## Density, mean nearest-neighbour distance and formation energy of crystals that contain molybdenum

Here we list density, mean nearest-neighbour distance and formation energy for 7 crystals that contain molybdenum. The calculations used LDA and were run in SIESTA 5.4.2. Unlike the other values, the mean atomic mass does not come from the calculations. It is fixed by the formula.

| crystal | density (g/cm³) | mean nearest-neighbour distance (Å) | formation energy (eV/atom) | mean atomic mass (u) |
|---|---|---|---|---|
| WMo3O8 (P2/m) | 7.8 | 1.9456 | -2.382 | 49.97 |
| CuMo (WC type) | 10.0 | 2.6260 | 0.359 | 79.75 |
| TiMoSe2S2 (P3m1) | 5.4 | 2.4414 | -1.081 | 60.98 |
| MoSn3O8 (Immm) | 6.7 | 2.0111 | -1.939 | 48.34 |
| TaNbMo2As8 (P1) | 8.6 | 2.5706 | -0.404 | 88.76 |
| Ti2NbMoS8 (P-6m2) | 4.3 | 2.4140 | -1.344 | 45.09 |
| RuMoGe2 (P2_1) | 9.9 | 2.4580 | -0.190 | 85.57 |

CuMo has the highest formation energy in the table, 0.359 eV/atom. WMo3O8 has the lowest formation energy, -2.382 eV/atom. Crystals with a larger mean nearest-neighbour distance mostly have a higher formation energy as well. There are exceptions. One exception is TaNbMo2As8. It has a larger mean nearest-neighbour distance than RuMoGe2 (2.5706 Å against 2.4580 Å), but its formation energy is lower (-0.404 eV/atom against -0.190 eV/atom).